Below are the density of states near the Fermi level, outward shift of the neighbours and maximum shift of a host atom of 19 point defects in crystals that contain carbon. None of these values is measured: each was calculated with r2SCAN, using VASP.

| crystal | crystal structure | defect | DOS within 0.4 eV of the Fermi level (states/eV per atom) | mean outward shift of neighbours (Å) | max. shift of a host atom (Å) |
|---|---|---|---|---|---|
| Ti2TaNbC4 | R3m | Ta-on-Nb antisite, cell of 32 atoms | 0.3 | -0.01 | 0.010 |
| Zr2SnC | P6_3/mmc | Sn vacancy, cell of 31 atoms | 0.4 | -0.01 | 0.061 |
| Ta3CN2 | Pmm2 | C-on-N antisite (site 3 of 3), cell of 24 atoms | 0.3 | 0.00 | 0.028 |
| Nb3MoCN2 | I4mm | N-on-C antisite, cell of 35 atoms | 0.4 | 0.03 | 0.250 |
| Hf2Ta3C5 | R-3m | Ta vacancy (site 2 of 2), cell of 29 atoms | 0.2 | 0.05 | 0.073 |
| Zr2TaC | P6_3/mmc | C vacancy, cell of 31 atoms | 0.8 | 0.06 | 0.112 |
| Si4GeC3 | Amm2 | Ge-on-Si antisite (next to 2 C), cell of 32 atoms | 0.1 | 0.06 | 0.083 |
| ZrWC | P3m1 | Zr-on-W antisite, cell of 27 atoms | 0.5 | 0.07 | 0.069 |
| NbVC | P3m1 | Nb vacancy, cell of 26 atoms | 0.6 | 0.07 | 0.077 |
| Si5Ge2C3 | R3m | Ge-on-Si antisite (site 1 of 5), cell of 30 atoms | 0.2 | 0.08 | 0.083 |
| Hf4BC3 | Pm-3m | Hf vacancy (next to 2 B and 4 C), cell of 31 atoms | 0.3 | 0.09 | 0.126 |
| TaNbC | P3m1 | Ta vacancy, cell of 26 atoms | 0.4 | 0.09 | 0.094 |
| HfTiCN | R3m | Hf vacancy, cell of 27 atoms | 0.2 | 0.10 | 0.120 |
| Hf4TaC5 | I4/m | C vacancy (next to 4 Hf and 2 Ta), cell of 29 atoms | 0.2 | 0.10 | 0.178 |
| Hf5Si2C3 | R-3m | C vacancy (site 2 of 2), cell of 29 atoms | 0.4 | 0.11 | 0.276 |
| TaMoC2 | P-6m2 | Ta vacancy, cell of 35 atoms | 0.4 | 0.11 | 0.128 |
| ZrNbCN | P3m1 | Nb vacancy, cell of 35 atoms | 0.2 | 0.11 | 0.150 |
| Zr5CN4 | C2/m | Zr vacancy (next to 6 N), cell of 29 atoms | 0.2 | 0.13 | 0.156 |
| Ti2AlC | P6_3/mmc | Al-on-C antisite, cell of 32 atoms | 0.4 | 0.24 | 0.244 |

At the top of the range for maximum shift of a host atom is the C vacancy in Hf5Si2C3, with 0.276 Å. At the bottom is the Ta-on-Nb antisite in Ti2TaNbC4, with 0.010 Å. There is a general tendency for the outward shift of the neighbours to rise with the maximum shift of a host atom: a larger maximum shift of a host atom mostly goes with a larger outward shift of the neighbours. The N-on-C antisite in Nb3MoCN2 and the Ta vacancy in TaNbC go against this tendency. The maximum shift of a host atom is larger for the N-on-C antisite in Nb3MoCN2 (0.250 Å) than for the Ta vacancy in TaNbC (0.094 Å), whereas the outward shift of the neighbours of the N-on-C antisite in Nb3MoCN2, 0.03 Å, is smaller than that of the Ta vacancy in TaNbC, 0.09 Å.